# Band gaps: values for crystals that contain chlorine

Calculations with PBE in the unnamed code supplied the band gaps shown below for 9 crystals that contain chlorine. Unlike the other columns, the mean atomic mass comes from the formula rather than from the calculations.

```json
[
  {"crystal": "HfHCl3", "structure": "Pc", "band gap (eV)": 3.82, "mean atomic mass (u)": 57.17},
  {"crystal": "Al3Cl", "structure": "R-3m", "band gap (eV)": 0.00, "mean atomic mass (u)": 29.10},
  {"crystal": "WCl", "structure": "P6/mmm", "band gap (eV)": 0.00, "mean atomic mass (u)": 109.65},
  {"crystal": "Sr3Cl2", "structure": "R-3c", "band gap (eV)": 0.00, "mean atomic mass (u)": 66.75},
  {"crystal": "NaGeCl3", "structure": "cubic perovskite", "band gap (eV)": 0.77, "mean atomic mass (u)": 40.39},
  {"crystal": "H7ClO3", "structure": "Cc", "band gap (eV)": 4.17, "mean atomic mass (u)": 8.23},
  {"crystal": "Ag3Cl", "structure": "Cu3Au type", "band gap (eV)": 0.00, "mean atomic mass (u)": 89.77},
  {"crystal": "LiCl", "structure": "I4mm", "band gap (eV)": 6.12, "mean atomic mass (u)": 21.20},
  {"crystal": "ZnCl4", "structure": "P6/mmm", "band gap (eV)": 1.01, "mean atomic mass (u)": 41.44}
]
```

A higher mean atomic mass generally goes with a smaller band gap in this table, with some exceptions. One exception is HfHCl3: its mean atomic mass of 57.17 u is higher than the 29.10 u of Al3Cl, but its band gap, 3.82 eV, is larger than that of Al3Cl, 0.00 eV. As a rule, PBE gives band gaps smaller than the measured values.